**Table of mean nearest-neighbour distance and density for crystals of three elements**

This table summarises the mean nearest-neighbour distance and density of 7 crystals of three elements. Each value comes from an HSE06 calculation run in the unnamed plane-wave code.

```
crystal           mean nearest-neighbour distance (Å)  density (g/cm³)
Zr5TiO6 (P-6)                                    2.16              6.8
Zn4S3O (P6_3mc)                                  2.13              4.4
NiSiGe (P4/mmm)                                  2.37              6.2
B4As3N (P-43m)                                   1.84              5.1
ScInN2 (P-6m2)                                   2.15              5.6
HC2N3 (Cmc2_1)                                   1.30              3.3
Al2RhRu (P4/mmm)                                 2.56              8.2
```

- Crystals with a larger mean nearest-neighbour distance generally have a higher density as well, although the trend is not without exceptions.
- Zn4S3O and B4As3N go against this tendency. Zn4S3O has the larger mean nearest-neighbour distance (2.13 Å against 1.84 Å), yet its density is lower (4.4 g/cm³ against 5.1 g/cm³).
- For Zr5TiO6, the mean nearest-neighbour distance is 2.16 Å and the density 6.8 g/cm³. For Zn4S3O, the figures are 2.13 Å and 4.4 g/cm³, so a similar mean nearest-neighbour distance comes with a clearly different density.